Here we give the density of states near the Fermi level and net spin moment per atom for 11 crystals that contain iron. These are calculated values, obtained with WC in FLEUR MaX-R8.1. Before these calculations, all structures were relaxed with a different method, r2SCAN. Mean atomic masses were not computed in this study but derived from the formulas.

| crystal | structure | DOS within 0.2 eV of the Fermi level (states/eV per atom) | mean atomic mass (u) | net moment per atom (μB) |
|---|---|---|---|---|
| Fe3Pt | Cu3Au type | 1.173 | 91 | 2.1 |
| Fe3Co2Pd | P-3m1 | 1.113 | 65 | 2.1 |
| FePt | CsCl type | 1.377 | 125 | 1.7 |
| Fe2PtPb | F-43m | 0.563 | 128 | 1.4 |
| Fe2PtSi | F-43m | 0.704 | 84 | 1.3 |
| FeNiPdPt | P2/m | 0.989 | 104 | 1.1 |
| FeB | Cmcm | 0.737 | 33 | 0.7 |
| AlFe3C | Pm-3m | 0.950 | 41 | 0.6 |
| AlInFe4B4 | Cmmm | 0.455 | 41 | 0.5 |
| TaFePb2O6 | P4/mmm | 0.306 | 75 | 0.4 |
| Sr2TaFeO6 | P4/mmm | 0.262 | 51 | 0.4 |

- In this set, a higher density of states near the Fermi level generally comes with a larger net spin moment per atom, although the relation is not strict.
- Compare AlFe3C and Fe2PtPb. The density of states near the Fermi level of AlFe3C (0.950 states/eV per atom) is higher than that of Fe2PtPb (0.563 states/eV per atom), but the net spin moment per atom of AlFe3C (0.6 μB) is smaller than that of Fe2PtPb (1.4 μB).
- Mean net spin moment per atom: 1.5 μB for the 5 crystals that contain platinum, 0.8 μB for all others.